**Crystals of space group Pmmm that contain oxygen: net spin moments per atom**

I run PBE calculations in GPAW for 6 crystals of space group Pmmm that contain oxygen, and the table shows the resulting net spin moments per atom. These values use structures that I first relax with PBEsol. The mean atomic mass is taken from the formula, not from the calculations.

| crystal | net moment per atom (μB) | mean atomic mass (u) |
|---|---|---|
| SrCaCr2O5 | 0.530 | 35 |
| SrCaMn2O5 | 0.754 | 35 |
| SrCaCo2O5 | 0.552 | 36 |
| SrCaZrMnO6 | 0.300 | 37 |
| Sr2CaFeO4 | 0.416 | 42 |
| CaFePb2O4 | 0.405 | 72 |

The net spin moment per atom is largest for SrCaMn2O5, at 0.754 μB, and smallest for SrCaZrMnO6, at 0.300 μB. As a rule, though not a strict one, a crystal with a higher mean atomic mass has a smaller net spin moment per atom. SrCaCo2O5 and SrCaCr2O5 go against this: SrCaCo2O5 has the higher mean atomic mass (36 u against 35 u), yet its net spin moment per atom is larger, 0.552 μB against 0.530 μB.